Calculated values of distance to the site's neighbours and substitution energy across point defects in crystals that contain antimony

What follows is a table of distance to the site's neighbours and substitution energy for 10 point defects in crystals that contain antimony, computed with VASP 6.6.1 at the PBE level.

| crystal | crystal structure | defect | mean distance to neighbours (Å) | substitution energy (eV) |
|---|---|---|---|---|
| LaAgPbSb | P4/nmm | Cd-doped, cell of 32 atoms | 3.2704 | -0.2 |
| AuSb2 | Pa-3 | Bi-doped, cell of 24 atoms | 2.9219 | 0.1 |
| SrZn2Sb2 | P-3m1 | Au-doped, cell of 30 atoms | 2.8833 | 0.1 |
| Cu2Sb | P4/nmm | Bi-doped, cell of 24 atoms | 2.8617 | 0.3 |
| AlGa2Sb3 | Cm | Ge-doped, cell of 24 atoms | 2.7468 | 0.8 |
| AlGa3Sb4 | P3m1 | Se-doped, cell of 32 atoms | 2.6734 | -0.1 |
| MnCoSb | half-Heusler | Cu-doped, cell of 24 atoms | 2.5861 | 0.4 |
| Al3InSb2AsP | Pmm2 | S-doped, cell of 32 atoms | 2.5475 | 0.4 |
| Ga2SbAs | Pmm2 | S-doped, cell of 24 atoms | 2.5432 | 0.2 |
| AlNi2SbO6 | R3 | Zn-doped, cell of 40 atoms | 2.1130 | 4.3 |

As a rule, though not without exceptions, the crystals whose distance to the site's neighbours is larger are those whose substitution energy is lower. Set against S-doped Ga2SbAs, Ge-doped AlGa2Sb3 breaks the pattern: with 2.7468 Å its distance to the site's neighbours is larger than the 2.5432 Å of S-doped Ga2SbAs, but with 0.8 eV its substitution energy is higher than the 0.2 eV of S-doped Ga2SbAs. Taken together, the 4 crystals in the table that contain aluminium reach a mean distance to the site's neighbours of 2.5202 Å, while the others average 2.8444 Å.